The table lists elastic constant C12, elastic constant C44, Debye temperature and elastic constant C11 for 8 crystals that contain scandium, all computed with WC in SIESTA.

\begin{tabular}{lrrrrr}
\hline
crystal & structure & C12 (GPa) & C44 (GPa) & elastic Debye temperature (K) & C11 (GPa) \\
\hline
ScNbB4 & P6/mmm & 58.3 & 246.42 & 1047 & 619 \\
ScN & rock salt & 104.4 & 171.05 & 908 & 429 \\
Sc2GaN3 & I4/mmm & 65.2 & 154.59 & 788 & 417 \\
ScAlO3 & R-3 & 171.5 & 107.54 & 775 & 367 \\
ScGaO3 & R-3c & 161.3 & 70.78 & 583 & 319 \\
ScRu & CsCl type & 108.2 & 49.97 & 372 & 264 \\
ScS & rock salt & 33.1 & 36.71 & 520 & 279 \\
ScInCu2O4 & P-3m1 & 75.2 & 11.94 & 358 & 192 \\
\hline
\end{tabular}

Where the Debye temperature is higher, the elastic constant C44 is mostly higher as well. ScS breaks the pattern relative to ScRu, with a higher Debye temperature (520 K vs 372 K) but a lower elastic constant C44 (36.71 GPa vs 49.97 GPa).